What follows is a table of 6 crystals of space group I4_1/amd that contain oxygen. The volume per atom, effective hole mass and minimum direct gap given for each were calculated in VASP 6.6.1 with r2SCAN.

| crystal | volume per atom (Å³) | hole mass (mₑ) | minimum direct gap (eV) |
|---|---|---|---|
| BaAu2O2 | 19.14 | 0.5 | 1.98 |
| BaAg2O2 | 18.53 | 0.7 | 2.16 |
| BaCu2O2 | 16.49 | 1.0 | 1.65 |
| YSbO4 | 14.70 | 1.8 | 3.14 |
| ZrSiO4 | 10.96 | 2.3 | 5.46 |
| MgCr2O4 | 10.36 | 2.2 | 2.44 |

Of all the crystals in the table, ZrSiO4 has the largest minimum direct gap, 5.46 eV, and BaCu2O2 the smallest, 1.65 eV. Crystals with a larger minimum direct gap tend to have a larger effective hole mass as well, though the rule is not without exceptions. BaAu2O2 is an exception: its minimum direct gap is larger than that of BaCu2O2 (1.98 eV against 1.65 eV), yet its effective hole mass is smaller, 0.5 mₑ against 1.0 mₑ. Among the 3 crystals that contain barium, the mean minimum direct gap is 1.93 eV. The remaining crystals have a mean of 3.68 eV.